# Density of states near the Fermi level, change in volume per atom and distance to the site's neighbours of point defects in crystals that contain nitrogen

We calculated the density of states near the Fermi level, change in volume per atom and distance to the site's neighbours of 12 point defects in crystals that contain nitrogen with PBEsol, using VASP 6.6.1, and collect the values below.

| crystal | crystal structure | defect | DOS within 0.4 eV of the Fermi level (states/eV per atom) | change in volume (%) | mean distance to neighbours (Å) |
|---|---|---|---|---|---|
| GaIn3AsN3 | Pm | 16.7% Cd | 0.097 | −1.087 | 2.21 |
| TaNb2N3 | P-6m2 | Mo-doped, cell of 24 atoms | 0.107 | −0.658 | 2.20 |
| HfTiN2 | P4/mmm | Ta-doped, cell of 32 atoms | 0.385 | −0.602 | 2.18 |
| Ti3NbN4 | Cmmm | 12.5% C | 0.390 | 0.743 | 2.11 |
| Nb2VCN2 | P-6m2 | Mo-doped, cell of 24 atoms | 0.324 | 1.034 | 2.13 |
| InN | rock salt | O-doped, cell of 32 atoms | 0.054 | 1.180 | 2.38 |
| ZrHfN2 | C2/m | 25% C | 0.276 | 2.096 | 2.27 |
| Ti3InN4 | Pm-3m | S-doped, cell of 32 atoms | 0.371 | 3.597 | 2.43 |
| TiTaCN | R3m | 25% P | 0.326 | 6.826 | 2.37 |
| HfTi3N4 | Pmmm | 12.5% P | 0.414 | 7.652 | 2.37 |
| Zr2Hf3N5 | R-3m | 20% Cl | 0.398 | 11.563 | 2.83 |
| Ta3Nb3CN5 | P4mm | 10% Se | 0.415 | 13.580 | 2.84 |

- Crystals with a higher density of states near the Fermi level mostly have a larger change in volume per atom as well.
- An exception appears between Ta-doped HfTiN2 (density of states near the Fermi level 0.385 states/eV per atom, change in volume per atom −0.602 %) and ZrHfN2 with 25% C (density of states near the Fermi level 0.276 states/eV per atom, change in volume per atom 2.096 %). The density of states near the Fermi level is higher for Ta-doped HfTiN2, but its change in volume per atom is smaller.
- No crystal in the table exceeds the density of states near the Fermi level of Ta3Nb3CN5 with 10% Se, and none falls below that of O-doped InN.